The following data cover 13 point defects in crystals that contain antimony. Their gap between filled and empty levels and defect formation energy were calculated with PBE+D3(BJ), using CP2K 2026.2.

```
crystal      crystal structure                                                                       defect  gap between filled and empty levels (eV)  defect formation energy (eV)
Sb2TeSe2                  R-3m                                            Sb interstitial, cell of 36 atoms                                     0.000                           2.8
AlSb               zinc blende                                            Al interstitial, cell of 55 atoms                                     0.000                           2.4
Bi3SbTe6                   R3m                                   Bi vacancy (site 3 of 3), cell of 29 atoms                                     0.000                           2.4
SnBi2Sb2Te7              P-3m1                                                 Bi vacancy, cell of 35 atoms                                     0.000                           2.0
BiSb3Te4S2                 R3m                                   S vacancy (next to 3 Sb), cell of 29 atoms                                     0.029                           1.7
LiSbTe2                   R-3m  Sb-on-Te antisite, −1% biaxial strain in the (0001) plane, cell of 28 atoms                                     0.000                           0.9
Sb2Se3                    Pnma                            Se-on-Sb antisite (6-fold site), cell of 40 atoms                                     0.000                           0.8
BiSb3Te5Se                 R3m                            Te-on-Sb antisite (site 2 of 3), cell of 30 atoms                                     0.000                           0.8
Sb4Te3Se3                 C2/m                            Sb-on-Te antisite (3-fold site), cell of 30 atoms                                     0.000                           0.5
GeSb2Te2S2                   –                      Te-on-S antisite (3-fold site), sheet, cell of 28 atoms                                     0.277                           0.4
Bi4Sb2Te5Se               P3m1                            Sb-on-Bi antisite (site 3 of 4), cell of 36 atoms                                     0.045                           0.3
Sb2SeSI2                P2_1/m                                           Se-on-S antisite, cell of 24 atoms                                     1.223                           0.2
Bi3SbTe5Se                  Cm                            Se-on-Te antisite (site 2 of 5), cell of 30 atoms                                     0.022                          -0.2
```

The values of defect formation energy span the interval between the Se-on-Te antisite in Bi3SbTe5Se, with -0.2 eV, and the Sb interstitial in Sb2TeSe2, with 2.8 eV. There is a general tendency for a larger gap between filled and empty levels to be accompanied by a lower defect formation energy. Compare the S vacancy in BiSb3Te4S2 with the Sb-on-Te antisite in Sb4Te3Se3: the gap between filled and empty levels is 0.029 eV for the S vacancy in BiSb3Te4S2 and 0.000 eV for the Sb-on-Te antisite in Sb4Te3Se3, so larger for the S vacancy in BiSb3Te4S2, whereas the defect formation energy of the S vacancy in BiSb3Te4S2, 1.7 eV, is higher than that of the Sb-on-Te antisite in Sb4Te3Se3, 0.5 eV. The 7 crystals that contain selenium have a mean defect formation energy of 0.7 eV, against 1.6 eV for the rest.